# A table of mean nearest-neighbour distance and density for crystals of four elements

The mean nearest-neighbour distance and density shown below were not measured but calculated, with PBE in VASP, for 13 crystals of four elements. The values of mean atomic mass are not outcomes of the calculations but follow from the formula of each crystal.

| crystal | structure | mean nearest-neighbour distance (Å) | density (g/cm³) | mean atomic mass (u) |
|---|---|---|---|---|
| LiCNO | Cm | 1.446 | 1.800 | 12.2 |
| KNaSiAs2 | Ima2 | 2.746 | 2.856 | 48.0 |
| Mg3BiAs2P | P-6m2 | 2.587 | 3.640 | 66.1 |
| KCu2AuO2 | Imm2 | 2.091 | 5.555 | 65.9 |
| Sn5Te3SeS | I4mm | 2.939 | 5.865 | 108.7 |
| SiGe2PbO8 | Pmmm | 1.902 | 6.619 | 42.4 |
| K2La2Hf3O10 | I4/mmm | 2.168 | 6.732 | 61.9 |
| V7WCN5 | Amm2 | 2.016 | 7.426 | 44.5 |
| NbInPb2O6 | P4/mmm | 2.174 | 8.375 | 71.8 |
| Co2NiPtO4 | P2/m | 1.899 | 8.937 | 54.5 |
| HfNbIr2O8 | C2/m | 2.020 | 9.267 | 65.3 |
| CoPtSeO | R3m | 2.075 | 10.190 | 87.2 |
| Ta2NbCo12Mo | Imm2 | 2.480 | 11.033 | 78.6 |

- Reading down the column, we find that the mean nearest-neighbour distance is largest for Sn5Te3SeS, at 2.939 Å, and smallest for LiCNO, at 1.446 Å.
- The mean nearest-neighbour distance and the mean atomic mass generally go up together here: where the mean nearest-neighbour distance is larger, the mean atomic mass is usually higher too.
- We should not expect the rule to hold for every pair. For KNaSiAs2 and CoPtSeO, the mean nearest-neighbour distance values are 2.746 Å and 2.075 Å, so KNaSiAs2 has the larger one, but the mean atomic mass values are 48.0 u and 87.2 u, and the mean atomic mass of KNaSiAs2 is lower.

PBE usually gives volumes slightly larger than measured ones, and so densities that are slightly too low.